The table lists the mean nearest-neighbour distance and bulk modulus of 14 crystals that contain tungsten, as calculated with MACE-MPA-0 in MACE.

```
crystal      structure  mean nearest-neighbour distance (Å)  bulk modulus (GPa)
VWC2              Pmm2                                 2.14              397.70
AlW2          P4_2/mnm                                 2.56              254.10
WMoC            Pna2_1                                 2.11              337.59
Ta2WN3             R32                                 2.20              372.43
YTaWMo3            R3m                                 2.83              181.25
WMoO6           P2_1/m                                 1.85              135.16
W2MoSi5Ge           Cm                                 2.60              267.55
Li2TiWO6            R3                                 1.91              103.24
Li8WSnO8           P-1                                 1.97               65.79
Zr3Co2WSi3        Amm2                                 2.52              190.86
Ti4W3MoC4N4       P3m1                                 2.16              290.51
YTaW3Mo            R3m                                 2.84              206.89
TaVWC3            Imm2                                 2.13              333.53
Ta2WCN2           Amm2                                 2.20              333.01
```

No clear relation between the bulk modulus and the mean nearest-neighbour distance is seen in this table. For YTaW3Mo a mean nearest-neighbour distance of 2.84 Å was obtained, the largest in the set, and for WMoO6 one of 1.85 Å, the smallest.